For 8 crystals of space group P3m1 that contain sulfur, the lattice parameter a and effective hole mass were calculated with PBE in GPAW 26.7.0. The values are collected in the following table.

| crystal | a (Å) | hole mass (mₑ) |
|---|---|---|
| Be3CdSe2S2 | 3.71 | 0.65 |
| MnZn4S5 | 3.87 | 0.64 |
| Zn5SnS6 | 3.87 | 0.56 |
| Zn5SnSe3S3 | 3.99 | 0.49 |
| Zn5PbSe3S3 | 4.00 | 0.48 |
| BeCdSeS | 3.85 | 0.37 |
| MgCd5Se3S3 | 4.26 | 0.33 |
| Zn6Se5S | 4.01 | 0.29 |

The largest lattice parameter a in the table belongs to MgCd5Se3S3 (4.26 Å), the smallest to Be3CdSe2S2 (3.71 Å). The lattice parameter a and the effective hole mass tend to move in opposite directions: where the lattice parameter a is larger, the effective hole mass is mostly smaller.

Zn5SnSe3S3 and BeCdSeS run against this tendency. Zn5SnSe3S3 has the larger lattice parameter a of the two (3.99 Å and 3.85 Å), while its effective hole mass is larger (0.49 mₑ and 0.37 mₑ). The effective hole mass of Zn5PbSe3S3 is 0.48 mₑ and that of Zn6Se5S is 0.29 mₑ, a clear difference, even though their lattice parameter a is nearly equal at 4.00 Å and 4.01 Å.